## Volume per atom, density of states near the Fermi level, formation energy and density results for crystals that contain aluminium

The following volume per atom, density of states near the Fermi level, formation energy and density values were obtained from unnamed-code calculations with r2SCAN. The set comprised 6 crystals that contain aluminium.

| crystal | volume per atom (Å³) | DOS within 0.2 eV of the Fermi level (states/eV per atom) | formation energy (eV/atom) | density (g/cm³) |
|---|---|---|---|---|
| TaAl5Rh4 (P4/mmm) | 13.9 | 0.3 | −0.99 | 8.715 |
| TaAl2W5 (P-4m2) | 15.6 | 0.3 | −0.13 | 15.322 |
| TiAl5 (C2/m) | 16.0 | 0.6 | −0.16 | 3.159 |
| Ti3TaAl2N2 (P3m1) | 13.2 | 0.4 | −1.17 | 6.373 |
| TaAlCoIr (P4mm) | 13.6 | 0.6 | −0.58 | 13.975 |
| TaAl2W (P4/mmm) | 15.9 | 0.5 | −0.07 | 10.948 |

A larger volume per atom mostly went together with a higher formation energy. TaAl5Rh4 and TaAlCoIr went against this trend. TaAl5Rh4 had the larger volume per atom of the two (13.9 Å³ against 13.6 Å³), yet its formation energy was lower: −0.99 eV/atom against −0.58 eV/atom. The upper end of the volume per atom range was 16.0 Å³, for TiAl5. The lower end was 13.2 Å³, for Ti3TaAl2N2.